## Point defects in crystals that contain copper, calculated change in volume per atom and maximum gap near the Fermi level

The table lists change in volume per atom and maximum gap near the Fermi level for 12 point defects in crystals that contain copper. All values were calculated with r2SCAN in VASP.

| crystal | crystal structure | defect | change in volume (%) | max. gap near the Fermi level (eV) |
|---|---|---|---|---|
| CdCu2SnTe4 | I-42m | 25% S | -8.155 | 0.385 |
| CuI | zinc blende | Br-doped, cell of 32 atoms | -1.004 | 1.609 |
| VCu3Se4 | P-43m | 12.5% As | 0.072 | 0.798 |
| BaCu2S2 | I4/mmm | Rb-doped, cell of 25 atoms | 0.665 | 1.133 |
| InCuSe2 | I-42d | Ca-doped, cell of 32 atoms | 1.073 | 0.220 |
| CdCu2SnS4 | I-42m | Bi-doped, cell of 32 atoms | 1.592 | 0.484 |
| CuBiSeO | P4/nmm | Pt-doped, cell of 32 atoms | 2.725 | 0.232 |
| ZnCu2GeTe4 | I-42m | Cd-doped, cell of 32 atoms | 2.891 | 0.331 |
| MgCu2GeTe4 | I-42m | Cd-doped, cell of 32 atoms | 2.923 | 0.500 |
| CrCuS2 | R3m | Sn-doped, cell of 28 atoms | 3.157 | 0.405 |
| LaCuO2 | R-3m | 25% Cd | 3.440 | 1.470 |
| GaCuO2 | Pna2_1 | S-doped, cell of 32 atoms | 3.474 | 0.234 |

The change in volume per atom does not follow the maximum gap near the Fermi level in any clear way in these data. The change in volume per atom ranges from -8.155 % for CdCu2SnTe4 with 25% S to 3.474 % for S-doped GaCuO2. Mean change in volume per atom: 3.213 % for the 3 crystals that contain oxygen, 0.357 % for the rest.